Computed lattice parameter a and density of selected crystals with the antifluorite structure

This table contains 16 crystals with the antifluorite structure together with their lattice parameter a and density, each calculated with PBE as implemented in VASP.

| crystal | a (Å) | density (g/cm³) |
|---|---|---|
| Cs2Mg | 9.81 | 2.0 |
| Ca2Sc | 8.05 | 1.6 |
| Ca2P | 6.84 | 2.3 |
| Si2Br | 6.62 | 3.1 |
| Cd2P | 6.56 | 6.0 |
| Sn2C | 6.34 | 6.5 |
| Ge2P | 6.25 | 4.8 |
| Be2Te | 6.08 | 4.3 |
| Ru2Sb | 6.07 | 9.6 |
| Nb2B | 5.63 | 7.3 |
| Co2Ir | 5.63 | 11.5 |
| Co2Ru | 5.54 | 8.6 |
| Be2Au | 5.48 | 8.7 |
| Mg2C | 5.45 | 2.5 |
| Ru2C | 5.20 | 10.1 |
| Ni2O | 5.05 | 6.9 |

A larger lattice parameter a is mostly accompanied by a lower density in this table. One deviation concerns Co2Ir and Ni2O: with 5.63 Å against 5.05 Å, Co2Ir has the larger lattice parameter a, yet its density, 11.5 g/cm³, is higher than the 6.9 g/cm³ of Ni2O. PBE usually gives volumes slightly larger than measured, and therefore densities slightly too low.